The table below lists the transverse speed of sound and elastic constant C12 of 8 crystals that contain barium, all calculated with PBEsol in VASP.

```
crystal                   transverse speed of sound (km/s)  C12 (GPa)
BaTaNO2 (P4mm)                                         3.4     111.26
BaWO3 (cubic perovskite)                               3.3     112.60
BaSi2 (P4_132)                                         2.8      42.15
BaSnO3 (R-3)                                           2.4     103.31
BaCuAs (P-6m2)                                         2.4      39.37
Ba2SrF6 (P-3m1)                                        2.4      52.07
BaHfZn2 (P4/mmm)                                       1.9      42.83
BaIn3 (Cu3Au type)                                     1.9      24.05
```

There is a general tendency for a higher transverse speed of sound to come with a higher elastic constant C12, with some exceptions. Not every crystal fits, though. BaSnO3 has an elastic constant C12 of 103.31 GPa against 42.15 GPa for BaSi2, but its transverse speed of sound, at 2.4 km/s, is lower than the 2.8 km/s of BaSi2. Of all the crystals, 3 contain oxygen. Their mean transverse speed of sound is 3.0 km/s, against 2.3 km/s for the remaining ones. A nearly equal elastic constant C12, 42.15 GPa for BaSi2 and 42.83 GPa for BaHfZn2, does not mean a similar transverse speed of sound: here it is 2.8 km/s against 1.9 km/s.